The mean nearest-neighbour distance, minimum direct gap and formation energy of 6 crystals of space group P-3m1 appear in the table that follows. They come from calculations with LDA, carried out in SIESTA 5.4.2. The mean atomic mass is not a result of the calculations. It follows directly from the chemical formula.

| crystal | mean nearest-neighbour distance (Å) | minimum direct gap (eV) | formation energy (eV/atom) | mean atomic mass (u) |
|---|---|---|---|---|
| GeBi2Sb2Te7 | 3.0350 | 0.18 | -0.17 | 136 |
| Al2SeS2 | 2.2616 | 0.51 | -0.95 | 39 |
| Sc2Ge2S5 | 2.5607 | 0.79 | -1.33 | 44 |
| Y2Ge2Te5 | 2.9497 | 0.88 | -0.80 | 107 |
| Mg2In2Te2S3 | 2.5576 | 1.37 | -0.89 | 70 |
| Ba3Ta2SnO9 | 2.1599 | 1.47 | -3.20 | 69 |

Crystals with a higher formation energy tend, on the whole, to have a larger mean nearest-neighbour distance as well. This does not hold for every pair. Although the formation energy of Al2SeS2 (-0.95 eV/atom) is higher than that of Sc2Ge2S5 (-1.33 eV/atom), the mean nearest-neighbour distance of Al2SeS2 is smaller: 2.2616 Å against 2.5607 Å. Of all the crystals listed, GeBi2Sb2Te7 has the largest mean nearest-neighbour distance (3.0350 Å) and Ba3Ta2SnO9 the smallest (2.1599 Å).